## Computed formation energy and band gap for crystals that contain gallium

We report here the formation energy and band gap of 10 crystals that contain gallium, as calculated at the PBEsol level in Quantum ESPRESSO 7.5. Unlike the other columns, the mean atomic mass is obtained from the formula rather than from the calculations. These calculations cannot establish whether every crystal considered here can actually be synthesised. Some are known only as hypothetical structures.

<table>
<tr><th>crystal</th><th>structure</th><th>mean atomic mass (u)</th><th>formation energy (eV/atom)</th><th>band gap (eV)</th></tr>
<tr><td>Ga3In3Sb3As2P</td><td>Pm</td><td>91.6</td><td>−0.138</td><td>0.0</td></tr>
<tr><td>AlGa3Sb3As</td><td>R3m</td><td>84.5</td><td>−0.164</td><td>0.0</td></tr>
<tr><td>GaSbP6</td><td>R3m</td><td>47.2</td><td>−0.023</td><td>0.0</td></tr>
<tr><td>AlGaOs4O8</td><td>F-43m</td><td>70.4</td><td>−0.693</td><td>0.0</td></tr>
<tr><td>GaCuSe2</td><td>P3m1</td><td>72.8</td><td>−0.374</td><td>0.0</td></tr>
<tr><td>TiGa3O6</td><td>R3</td><td>35.3</td><td>−2.128</td><td>0.0</td></tr>
<tr><td>Ga5As4P</td><td>R3m</td><td>67.9</td><td>−0.325</td><td>0.6</td></tr>
<tr><td>Li3AlGa2S6</td><td>C2/m</td><td>31.6</td><td>−1.051</td><td>1.4</td></tr>
<tr><td>YGa5N6</td><td>Cm</td><td>43.5</td><td>−0.685</td><td>1.6</td></tr>
<tr><td>Al3Ga3PN5</td><td>P1</td><td>32.6</td><td>−0.809</td><td>1.6</td></tr>
</table>

Crystals with a higher mean atomic mass generally have a higher formation energy as well. GaCuSe2 and GaSbP6 depart from this pattern: with 72.8 u against 47.2 u, GaCuSe2 has the higher mean atomic mass, yet its formation energy of −0.374 eV/atom is lower than the −0.023 eV/atom found for GaSbP6. Averaged over the 3 crystals that contain antimony, the formation energy is −0.108 eV/atom. For the other crystals the mean is −0.866 eV/atom.